# Calculated maximum atomic spin moment and density of states near the Fermi level of films with (100) faces

Calculations with PBE in CP2K gave the maximum atomic spin moment and density of states near the Fermi level shown here. The set covers 8 films with (100) faces. The crystal structures were relaxed beforehand with PBEsol.

```json
[
  {"crystal": "CdCoAs(100)", "crystal structure": "P4/nmm", "film": "10.0 Å", "max. spin moment of an atom (μB)": 0.293, "DOS within 0.2 eV of the Fermi level (states/eV per atom)": 0.78},
  {"crystal": "VO2(100)", "crystal structure": "rutile", "film": "4.5 Å", "max. spin moment of an atom (μB)": 1.163, "DOS within 0.2 eV of the Fermi level (states/eV per atom)": 0.37},
  {"crystal": "BaNbMnAs2(100)", "crystal structure": "I-4m2", "film": "6.0 Å", "max. spin moment of an atom (μB)": 3.818, "DOS within 0.2 eV of the Fermi level (states/eV per atom)": 0.81},
  {"crystal": "LaMnAs(100)", "crystal structure": "P4/nmm", "film": "6.0 Å", "max. spin moment of an atom (μB)": 2.043, "DOS within 0.2 eV of the Fermi level (states/eV per atom)": 0.94},
  {"crystal": "AlCo2Ni(100)", "crystal structure": "I4/mmm", "film": "3.5 Å", "max. spin moment of an atom (μB)": 1.613, "DOS within 0.2 eV of the Fermi level (states/eV per atom)": 0.85},
  {"crystal": "Y5Mn5Al3Pb2(100)", "crystal structure": "–", "film": "10 Å, Pb at the surface", "max. spin moment of an atom (μB)": 3.241, "DOS within 0.2 eV of the Fermi level (states/eV per atom)": 0.90},
  {"crystal": "Cr2AlAs(100)", "crystal structure": "P2_1", "film": "4.7 Å", "max. spin moment of an atom (μB)": 0.000, "DOS within 0.2 eV of the Fermi level (states/eV per atom)": 0.62},
  {"crystal": "MnGa2Ni4Re(100)", "crystal structure": "–", "film": "8 Å, Re at the surface", "max. spin moment of an atom (μB)": 3.699, "DOS within 0.2 eV of the Fermi level (states/eV per atom)": 0.96}
]
```

In most cases, where the density of states near the Fermi level is higher, the maximum atomic spin moment is larger. Not all pairs follow the trend. LaMnAs(100) has a higher density of states near the Fermi level than BaNbMnAs2(100) (0.94 states/eV per atom vs. 0.81 states/eV per atom). Its maximum atomic spin moment is smaller, though: 2.043 μB vs. 3.818 μB. Group 1: the 4 crystals that contain manganese, mean maximum atomic spin moment 3.200 μB. Group 2: all others, mean maximum atomic spin moment 0.767 μB. Of all entries, BaNbMnAs2(100) shows the largest maximum atomic spin moment, 3.818 μB. At the other end is Cr2AlAs(100), with 0.000 μB.